The workflow computed elastic constant C33 and elastic constant C12 for 9 crystals of four elements. It used PET-OMAD-S as the method and UPET 0.3.1 as the program. The results are collected in the following table. The column for mean atomic mass does not come from the calculations. It is derived from the formula of each crystal.

<table>
<tr><th>crystal</th><th>structure</th><th>C33 (GPa)</th><th>C12 (GPa)</th><th>mean atomic mass (u)</th></tr>
<tr><td>Cd3Si3B2C2</td><td>P-6m2</td><td>139.19</td><td>113.56</td><td>46.71</td></tr>
<tr><td>HfNbV2N4</td><td>P-6m2</td><td>555.28</td><td>176.15</td><td>53.66</td></tr>
<tr><td>Sr2MgWS6</td><td>I4/m</td><td>112.16</td><td>44.14</td><td>57.57</td></tr>
<tr><td>ScAgSeS</td><td>R3m</td><td>96.67</td><td>52.62</td><td>65.96</td></tr>
<tr><td>Ta2VMoC4</td><td>R-3m</td><td>461.57</td><td>186.27</td><td>69.60</td></tr>
<tr><td>Al2GaIn2As5</td><td>R3m</td><td>117.31</td><td>39.84</td><td>72.79</td></tr>
<tr><td>LiCuAg2Se2</td><td>P-6m2</td><td>70.27</td><td>90.69</td><td>74.03</td></tr>
<tr><td>Cs2SnPbI6</td><td>P4/m</td><td>40.62</td><td>15.31</td><td>135.31</td></tr>
<tr><td>Hg5Te2Se2S</td><td>R3m</td><td>76.48</td><td>35.59</td><td>144.82</td></tr>
</table>

Crystals with a higher elastic constant C12 mostly have a higher elastic constant C33 as well. LiCuAg2Se2 and Al2GaIn2As5 are an example of an exception. Although the elastic constant C12 of LiCuAg2Se2 is higher, at 90.69 GPa against 39.84 GPa, its elastic constant C33 is lower, at 70.27 GPa against 117.31 GPa. For HfNbV2N4, the elastic constant C33 is 555.28 GPa. No other crystal in the table reaches this value. At the other end, Cs2SnPbI6 has the lowest elastic constant C33, 40.62 GPa.